Numerical experiment: defect formation energy, maximum gap near the Fermi level and maximum shift of a host atom of point defects in crystals that contain aluminium

PBE calculations in VASP supplied the defect formation energy, maximum gap near the Fermi level and maximum shift of a host atom of the 12 point defects in crystals that contain aluminium in the following table.

```
crystal	crystal structure	defect	defect formation energy (eV)	max. gap near the Fermi level (eV)	max. shift of a host atom (Å)
AlN	wurtzite	H interstitial, cell of 49 atoms	3.8	3.297	0.53
AlInO3	R32	O vacancy (2-fold site), cell of 39 atoms	4.9	1.419	0.29
Al2GaInO6	Cm	O vacancy (site 2 of 6), cell of 29 atoms	5.9	1.357	0.45
MgAlInO4	R3m	O vacancy (next to 1 Al and 3 Mg), cell of 27 atoms	6.2	1.369	0.07
ScAl2InN4	P3m1	N vacancy (next to 3 Al and 1 Sc), cell of 31 atoms	4.3	0.973	0.11
ScAlGa2O6	R3	Al vacancy, cell of 39 atoms	11.3	3.883	0.27
YAl2GaN4	P-42m	Y vacancy, cell of 31 atoms	7.5	1.046	0.06
AlInAsP	R3m	Al interstitial, cell of 29 atoms	2.8	0.507	0.52
Al2InP3	Pmm2	P vacancy (site 3 of 4), cell of 23 atoms	3.5	0.515	0.81
Al2Ga4Sb3P3	P-4m2	Ga vacancy (site 2 of 2), cell of 23 atoms	2.4	0.307	0.89
GaAlN2	R-3m	N vacancy, cell of 27 atoms	3.7	1.923	0.13
AlIn7N8	P-42m	N vacancy (next to 1 Al), cell of 31 atoms	1.6	0.768	0.37
```

Of the crystals in the table, the Ga vacancy in Al2Ga4Sb3P3 has the largest maximum shift of a host atom, at 0.89 Å, and the Y vacancy in YAl2GaN4 the smallest, at 0.06 Å. The maximum shift of a host atom and the defect formation energy broadly run against each other: crystals whose maximum shift of a host atom is larger mostly have a lower defect formation energy. A departure from this is found for the O vacancy in Al2GaInO6 and the N vacancy in GaAlN2. Although the maximum shift of a host atom of the O vacancy in Al2GaInO6 is larger (0.45 Å versus 0.13 Å), its defect formation energy is higher (5.9 eV versus 3.7 eV).

Each defect is neutral, and its energy is referred to the pure elements as the source or sink of atoms.